# Calculated mean nearest-neighbour distance and maximum atomic spin moment of crystals of space group P-3m1

The table lists 10 crystals of space group P-3m1 with their mean nearest-neighbour distance and maximum atomic spin moment, calculated with PBE in VASP.

```
crystal	mean nearest-neighbour distance (Å)	max. spin moment of an atom (μB)
EuCd2SbAs	2.91	6.60
TiCrTe2	2.81	3.50
CrWSb2	2.75	3.01
MnNiTe2	2.72	3.60
EuZn2As2	2.66	6.58
CoRu5	2.61	1.21
Al3Co2Ni	2.48	0.53
Fe3Co2Ni	2.45	2.76
Cu2HgSiO4	1.92	0.17
CdCu2GeO4	1.91	0.20
```

The largest mean nearest-neighbour distance in the table is found for EuCd2SbAs (2.91 Å), the smallest for CdCu2GeO4 (1.91 Å). Where the maximum atomic spin moment is larger, the mean nearest-neighbour distance is mostly larger too. EuZn2As2 and TiCrTe2 run against this. EuZn2As2 has the larger maximum atomic spin moment (6.58 μB against 3.50 μB), but its mean nearest-neighbour distance, 2.66 Å, is smaller than the 2.81 Å of TiCrTe2.